**Crystals with the fcc structure: Fermi velocity and density of states near the Fermi level**

Below are 7 crystals with the fcc structure. For each one, the table gives Fermi velocity and density of states near the Fermi level. The values come from WC calculations in Elk. Geometry: relaxed with r2SCAN before the calculations shown here.

| crystal | mean Fermi velocity (×10⁵ m/s) | DOS within 0.2 eV of the Fermi level (states/eV per atom) |
|---|---|---|
| Ag | 14.02 | 0.3 |
| Sb | 13.50 | 0.7 |
| Fe | 2.87 | 1.3 |
| Ir | 7.98 | 0.9 |
| Al | 14.88 | 0.4 |
| Au | 13.22 | 0.3 |
| Ti | 3.38 | 1.7 |

The Fermi velocity ranges from 2.87 ×10⁵ m/s for Fe to 14.88 ×10⁵ m/s for Al. Sort the crystals by density of states near the Fermi level. The Fermi velocity then mostly falls along the list. So a higher density of states near the Fermi level tends to go with a lower Fermi velocity. Compare Al with Au. Al has the higher density of states near the Fermi level: 0.4 states/eV per atom against 0.3 states/eV per atom. Its Fermi velocity is higher, though: 14.88 ×10⁵ m/s against 13.22 ×10⁵ m/s.